**Outward shift of the neighbours and maximum shift of a host atom across a set of point defects in crystals that contain gold**

The table lists the outward shift of the neighbours and maximum shift of a host atom of 9 point defects in crystals that contain gold, all calculated with SevenNet-l3i5 in SevenNet 0.13.0.

| crystal | crystal structure | defect | mean outward shift of neighbours (Å) | max. shift of a host atom (Å) |
|---|---|---|---|---|
| CuAuSnBi | P3m1 | Sn-on-Cu antisite, cell of 36 atoms | 0.18 | 0.2 |
| MgAu | CsCl type | Mg-on-Au antisite, cell of 32 atoms | 0.12 | 0.2 |
| BaInAuAs2 | P3m1 | Ba vacancy, cell of 29 atoms | 0.02 | 0.1 |
| CuAu | WC type | Cu vacancy, cell of 35 atoms | 0.01 | 0.1 |
| ScAuSi | P-6m2 | Au-on-Sc antisite (site 2 of 2), cell of 24 atoms | −0.01 | 0.0 |
| KNa2AuO2 | Pnnm | O vacancy, cell of 23 atoms | −0.03 | 0.4 |
| Au3Pd | Cu3Au type | Pd vacancy, cell of 31 atoms | −0.03 | 0.0 |
| Au | fcc | Au vacancy, cell of 26 atoms | −0.06 | 0.1 |
| InAgAu3 | P3m1 | Au vacancy (next to 3 Ag, 6 Au and 2 In), cell of 29 atoms | −0.12 | 0.5 |

There is no clear pattern between outward shift of the neighbours and maximum shift of a host atom across these crystals. The outward shift of the neighbours spans from the Au vacancy in InAgAu3, at −0.12 Å, to the Sn-on-Cu antisite in CuAuSnBi, at 0.18 Å.